### Crystals of three elements: effective hole mass and band gap

For this report, the effective hole mass and band gap of 13 crystals of three elements were calculated with LAK using VASP, and the results are collected in the following table.

```
crystal    structure  hole mass (mₑ)  band gap (eV)
Ga3In2As5       Imm2            0.09          0.496
AlIn3As4          Pm            0.14          0.729
In2BN3          P3m1            0.29          0.614
MgZnSe2          R3m            0.42          2.540
Al4PN3         Pm-3m            0.45          1.356
Sc2GaN3        P-3m1            0.75          1.426
CsPt2Te3        R-3m            0.84          0.803
Sc3AlN4        P-43m            1.99          2.998
ZrHf3O8         C2/m            2.00          4.283
Sc2BN3          P3m1            2.14          1.962
Zr3GeO8         Pmmm            2.20          2.000
Mg2P2O7         C2/m            2.21          6.362
ZrTiO4        P2_1/c            2.47          2.572
```

The two ends of the range of band gap are Mg2P2O7, with the largest band gap of 6.362 eV, and Ga3In2As5, with the smallest band gap of 0.496 eV. The effective hole mass and the band gap appear to be linked, since a larger effective hole mass generally comes with a larger band gap in this set.

One exception can be seen when comparing CsPt2Te3 with MgZnSe2. Although CsPt2Te3 has the larger effective hole mass (0.84 mₑ against 0.42 mₑ), its band gap of 0.803 eV is smaller than that of MgZnSe2, which is 2.540 eV. Although the effective hole mass of Zr3GeO8 (2.20 mₑ) is almost equal to that of Mg2P2O7 (2.21 mₑ), the two crystals differ clearly in band gap, with 2.000 eV and 6.362 eV.